## Calculated mean nearest-neighbour distance, minimum direct gap, shear modulus and longitudinal speed of sound of crystals that contain magnesium

The following table gathers 15 crystals that contain magnesium, together with their mean nearest-neighbour distance, minimum direct gap, shear modulus and longitudinal speed of sound as calculated at the r2SCAN level in the unnamed plane-wave code.

| crystal | structure | mean nearest-neighbour distance (Å) | minimum direct gap (eV) | shear modulus (GPa) | longitudinal speed of sound (km/s) |
|---|---|---|---|---|---|
| Mg3HgO4 | P2/m | 2.1549 | 0.672 | 66.99 | 6.095 |
| Mg3Zn2Hg3Se8 | Cmm2 | 2.5270 | 1.046 | 18.10 | 3.705 |
| CsMgBi | P4/nmm | 3.3061 | 1.071 | 10.67 | 2.447 |
| Mg2SnSe3 | Immm | 2.7573 | 1.232 | 34.17 | 4.667 |
| Mg2SnS3 | Immm | 2.6238 | 1.343 | 38.84 | 5.797 |
| MgCo2O4 | Pmmn | 1.9088 | 1.472 | 55.68 | 6.966 |
| Mg2Zn3CdO6 | R3 | 1.9820 | 1.750 | 39.31 | 6.030 |
| Mg7ZnSe8 | Cmmm | 2.7083 | 1.803 | 44.63 | 5.356 |
| Mg2Sn | antifluorite | 2.9277 | 2.012 | 36.02 | 5.115 |
| MgCdS2 | P-4m2 | 2.4761 | 2.633 | 18.92 | 4.950 |
| MgGa2O4 | Imma | 1.9074 | 3.446 | 101.35 | 7.872 |
| Mg2SnO4 | Imma | 2.0189 | 3.468 | 74.90 | 7.198 |
| Mg3ZnO4 | Pm-3m | 2.1114 | 4.288 | 118.51 | 8.614 |
| Mg4SiGeO8 | F-43m | 1.8119 | 4.841 | 117.45 | 9.233 |
| MgHfAl2O6 | R3 | 1.9041 | 5.864 | 109.76 | 7.524 |

Crystals with a higher shear modulus tend to have a higher longitudinal speed of sound as well. Not every pair follows the trend. Compare Mg3HgO4 and MgCo2O4: the shear modulus is 66.99 GPa for Mg3HgO4 and 55.68 GPa for MgCo2O4, while the longitudinal speed of sound is 6.095 km/s and 6.966 km/s, so here the longitudinal speed of sound is lower for the crystal whose shear modulus is higher.

The shear modulus ranges from 10.67 GPa for CsMgBi up to 118.51 GPa for Mg3ZnO4. Averaged over the 8 crystals that contain oxygen, the shear modulus comes to 85.49 GPa, compared with 28.76 GPa for the rest of the table. Whether all of these crystals can be made is not something these calculations reveal, and some exist only on paper.